What follows is a table of bulk modulus, shear modulus and volume per atom for 19 crystals of 5 elements, computed with UPET 0.3.1 at the PET-OMat-S level.

```json
[
  {"crystal": "CsKBa4As2Br4", "structure": "Imm2", "bulk modulus (GPa)": 20, "shear modulus (GPa)": 9.99, "volume per atom (Å³)": 41.2},
  {"crystal": "Hf2Sn2Te3Se4S", "structure": "P1", "bulk modulus (GPa)": 10, "shear modulus (GPa)": 5.55, "volume per atom (Å³)": 36.8},
  {"crystal": "Al2Ga3In4BSb10", "structure": "C2", "bulk modulus (GPa)": 44, "shear modulus (GPa)": 24.08, "volume per atom (Å³)": 31.1},
  {"crystal": "Al3GaIn2Sb5As", "structure": "Cm", "bulk modulus (GPa)": 45, "shear modulus (GPa)": 25.10, "volume per atom (Å³)": 31.0},
  {"crystal": "Al2GaInSb2As2", "structure": "Fmm2", "bulk modulus (GPa)": 51, "shear modulus (GPa)": 28.82, "volume per atom (Å³)": 28.2},
  {"crystal": "Mg3Cd4HgSe4S4", "structure": "P3m1", "bulk modulus (GPa)": 49, "shear modulus (GPa)": 16.15, "volume per atom (Å³)": 26.9},
  {"crystal": "Cd2Cu3AgSn2Se8", "structure": "C2", "bulk modulus (GPa)": 50, "shear modulus (GPa)": 17.58, "volume per atom (Å³)": 26.2},
  {"crystal": "ZnBe2CdTe3Se", "structure": "Cm", "bulk modulus (GPa)": 49, "shear modulus (GPa)": 27.71, "volume per atom (Å³)": 25.8},
  {"crystal": "AlGa2In2As4P", "structure": "Cm", "bulk modulus (GPa)": 58, "shear modulus (GPa)": 33.07, "volume per atom (Å³)": 25.3},
  {"crystal": "Zn3Ga3Sb2AsS3", "structure": "Cm", "bulk modulus (GPa)": 53, "shear modulus (GPa)": 31.21, "volume per atom (Å³)": 24.2},
  {"crystal": "SrLiAl2InP4", "structure": "P-42m", "bulk modulus (GPa)": 54, "shear modulus (GPa)": 12.64, "volume per atom (Å³)": 24.0},
  {"crystal": "MgZn2CdSeS3", "structure": "Cm", "bulk modulus (GPa)": 57, "shear modulus (GPa)": 22.99, "volume per atom (Å³)": 23.2},
  {"crystal": "Zr4Pd3PtSiGe3", "structure": "Pm", "bulk modulus (GPa)": 152, "shear modulus (GPa)": 74.70, "volume per atom (Å³)": 17.2},
  {"crystal": "MgZr2In2CdNi4", "structure": "Amm2", "bulk modulus (GPa)": 101, "shear modulus (GPa)": 37.58, "volume per atom (Å³)": 17.2},
  {"crystal": "Ta2PtWSi2Ge2", "structure": "Pm", "bulk modulus (GPa)": 156, "shear modulus (GPa)": 34.35, "volume per atom (Å³)": 15.8},
  {"crystal": "CoNiPdRuSi8", "structure": "R3m", "bulk modulus (GPa)": 147, "shear modulus (GPa)": 34.95, "volume per atom (Å³)": 14.3},
  {"crystal": "Li6Zn2Ir6GeSn", "structure": "Fmm2", "bulk modulus (GPa)": 133, "shear modulus (GPa)": 50.82, "volume per atom (Å³)": 14.0},
  {"crystal": "Fe2Co6Ni6PdPt", "structure": "I-42m", "bulk modulus (GPa)": 177, "shear modulus (GPa)": 84.61, "volume per atom (Å³)": 11.6},
  {"crystal": "HfTiNbRuN4", "structure": "P2/m", "bulk modulus (GPa)": 267, "shear modulus (GPa)": 101.75, "volume per atom (Å³)": 10.6}
]
```

Of all entries, HfTiNbRuN4 has the highest shear modulus, at 101.75 GPa, while Hf2Sn2Te3Se4S has the lowest shear modulus, at 5.55 GPa. The shear moduli and bulk moduli in the table broadly rise together, so that a crystal with a higher shear modulus usually also has a higher bulk modulus. One departure from this trend is Al3GaIn2Sb5As: its shear modulus of 25.10 GPa is higher than that of SrLiAl2InP4 (12.64 GPa), yet its bulk modulus, 45 GPa, is lower than the 54 GPa of SrLiAl2InP4.